For 9 crystals that contain germanium I ran HSE06 calculations in the unnamed plane-wave code. The table shows the resulting mean nearest-neighbour distance and effective electron mass.

| crystal | mean nearest-neighbour distance (Å) | electron mass (mₑ) |
|---|---|---|
| Al4GeSb2Se (I-42m) | 2.5297 | 0.17 |
| Ga4GeSb2Se (I-42m) | 2.5254 | 0.04 |
| FeAg2GeSe4 (Pmn2_1) | 2.4492 | 0.13 |
| ZnCu2GeTeSe3 (P1) | 2.4400 | 0.11 |
| Cd2Ge2AsP3 (C2) | 2.4059 | 0.09 |
| IrGeP (Pmn2_1) | 2.3490 | 0.65 |
| GeC (zinc blende) | 1.9750 | 0.31 |
| SiGe4SnN8 (Pm) | 1.8169 | 0.28 |
| Si2Ge3SnN8 (Pm) | 1.7853 | 0.33 |

In general, the mean nearest-neighbour distance goes down as the effective electron mass goes up. Where the effective electron mass is larger, the mean nearest-neighbour distance tends to be smaller. One case that doesn't fit is Al4GeSb2Se compared with Cd2Ge2AsP3. The effective electron mass of Al4GeSb2Se is 0.17 mₑ and that of Cd2Ge2AsP3 is 0.09 mₑ, but the mean nearest-neighbour distance of Al4GeSb2Se (2.5297 Å) is larger than the 2.4059 Å of Cd2Ge2AsP3. The mean nearest-neighbour distance ranges from 1.7853 Å for Si2Ge3SnN8 up to 2.5297 Å for Al4GeSb2Se.